Calculations with SIESTA at the vdW-DF-cx level yielded the net spin moment per atom, work function and density of states near the Fermi level reported below for 8 films with (001) faces. The geometries were taken from earlier relaxations performed with PBEsol.

| crystal | crystal structure | film | net moment per atom (μB) | work function (eV) | DOS within 0.2 eV of the Fermi level (states/eV per atom) |
|---|---|---|---|---|---|
| VO2(001) | P4_2/mnm | 7.0 Å | 0.2 | 4.59 | 0.46 |
| FeCo2(001) | Cmcm | 8.1 Å | 1.9 | 4.82 | 1.08 |
| Co(001) | fcc | 8.8 Å | 1.7 | 4.48 | 1.20 |
| NiCu(001) | C2/m | 8.5 Å | 0.1 | 4.65 | 1.24 |
| MnCo3(001) | – | 8 Å, Mn at the surface | 1.8 | 4.82 | 1.36 |
| Ni2Pt(001) | P2/m | 18.8 Å | 0.6 | 5.37 | 1.64 |
| NiPd3(001) | C2/c | 4.4 Å | 0.4 | 5.27 | 1.69 |
| Ni5Pd(001) | P2/m | 18.3 Å | 0.6 | 5.05 | 1.72 |

In this set of crystals, knowing the density of states near the Fermi level gives little indication of the net spin moment per atom. The 3 crystals that contain cobalt have a mean net spin moment per atom of 1.8 μB, while the remaining ones average 0.4 μB.